## Crystals of space group Imm2 that contain oxygen: calculated volume per atom, maximum atomic spin moment and formation energy

For 13 crystals of space group Imm2 that contain oxygen, the volume per atom, maximum atomic spin moment and formation energy listed here were calculated with PBE+U, using VASP.

| crystal | volume per atom (Å³) | max. spin moment of an atom (μB) | formation energy (eV/atom) |
|---|---|---|---|
| CsMnAlO4 | 18.69 | 3.11 | -2.33 |
| BaCdNi4O8 | 13.72 | 1.99 | -1.23 |
| Mn4O3F5 | 12.10 | 4.35 | -2.49 |
| Sr4VCr6O16 | 17.44 | 2.88 | -2.40 |
| Rb2V2Ga2O7 | 21.57 | 1.78 | -2.09 |
| RbTaFe2O6 | 15.02 | 4.21 | -2.26 |
| SrCaCo4O8 | 13.68 | 2.85 | -1.87 |
| VNi4GeO8 | 10.41 | 1.78 | -1.71 |
| Cs2Fe2As2O7 | 21.35 | 4.18 | -1.83 |
| VMnNi4O8 | 10.64 | 3.92 | -1.60 |
| Cs2Cr2P2O7 | 20.56 | 2.97 | -2.11 |
| BaLu2V2O7 | 12.79 | 1.84 | -3.22 |
| BaMnIn4O8 | 16.51 | 4.66 | -1.96 |

Despite almost equal formation energies, -2.09 eV/atom for Rb2V2Ga2O7 and -2.11 eV/atom for Cs2Cr2P2O7, the two differ clearly in maximum atomic spin moment: 1.78 μB against 2.97 μB. Across these crystals, the maximum atomic spin moment does not follow the formation energy in any evident way. Averaged over the 4 crystals that contain manganese, the maximum atomic spin moment comes to 4.01 μB, while the others average 2.72 μB.

Not all of these crystals are necessarily makeable, and calculations of this kind do not settle the question. Some exist only on paper.